## Values of band gap, elastic constant C44 and formation energy across crystals of three elements

Using GPAW at the PBEsol level, we calculated the band gap, elastic constant C44 and formation energy of 10 crystals of three elements. The table summarizes the results. Unlike the other columns, the mean atomic mass comes directly from the formula, not from the calculations.

| crystal | structure | mean atomic mass (u) | band gap (eV) | C44 (GPa) | formation energy (eV/atom) |
|---|---|---|---|---|---|
| Ca2ZnN2 | I4/mmm | 35 | 0.7 | 29 | −0.772 |
| ZnSiP2 | I-42d | 39 | 1.2 | 71 | −0.319 |
| ZnSnN2 | P3m1 | 53 | 0.0 | 49 | 0.044 |
| MgAgP | half-Heusler | 54 | 0.0 | 32 | −0.190 |
| Al4SbAs3 | P3m1 | 57 | 0.6 | 28 | −0.323 |
| Ba2SrSi6 | P-3m1 | 59 | 0.0 | 52 | −0.411 |
| Fe2CoGe | F-43m | 61 | 0.0 | 138 | −0.194 |
| CsCdCl3 | cubic perovskite | 70 | 1.7 | 14 | −1.550 |
| CsPbCl3 | cubic perovskite | 89 | 1.7 | 5 | −1.558 |
| Zn5Te4Se | I-4 | 92 | 1.2 | 34 | −0.449 |

A higher elastic constant C44 mostly goes with a higher formation energy. Ba2SrSi6 departs from this trend: its elastic constant C44 of 52 GPa exceeds the 32 GPa of MgAgP, yet its formation energy of −0.411 eV/atom is lower than the −0.190 eV/atom of MgAgP. Fe2CoGe has the highest elastic constant C44 in the table at 138 GPa, while CsPbCl3 has the lowest at 5 GPa. The band gaps given here, computed with PBEsol, are expected to lie below measured values.